For 9 point defects in crystals that contain arsenic we calculated the change in volume per atom and substitution energy with PBEsol in Quantum ESPRESSO 7.5, and the table collects the results.

| crystal | crystal structure | defect | change in volume (%) | substitution energy (eV) |
|---|---|---|---|---|
| In4SbAsP2 | P-42m | Te-doped, cell of 32 atoms | 0.848 | 0.032 |
| TaNb5As3P3 | C2 | Se-doped, cell of 36 atoms | 0.586 | 0.469 |
| SbAsTe2S | R3m | P-doped, cell of 35 atoms | −0.301 | 0.609 |
| AlGa2AsP2 | P3m1 | Mg-doped, cell of 24 atoms | 1.044 | 0.971 |
| Al2AsP | R3m | Mg-doped, +0.5% biaxial strain in the (0001) plane, cell of 28 atoms | 1.066 | 1.077 |
| Ga2AsN | R3m | C-doped, cell of 28 atoms | −0.636 | 1.135 |
| GaInAsP | R3m | Si-doped, cell of 32 atoms | −0.417 | 1.176 |
| Al4As3P | R3m | Ge-doped, cell of 32 atoms | 0.999 | 2.142 |
| B6As | R-3m | Te-doped, cell of 28 atoms | 3.056 | 2.922 |

The change in volume per atom and the substitution energy seem unrelated for these crystals, at least in any way the table makes clear. Of all the crystals here, Te-doped B6As has the largest change in volume per atom, at 3.056 %, and C-doped Ga2AsN has the smallest, at −0.636 %. Each defect is neutral, and its energy is given for atoms exchanged with the pure elements.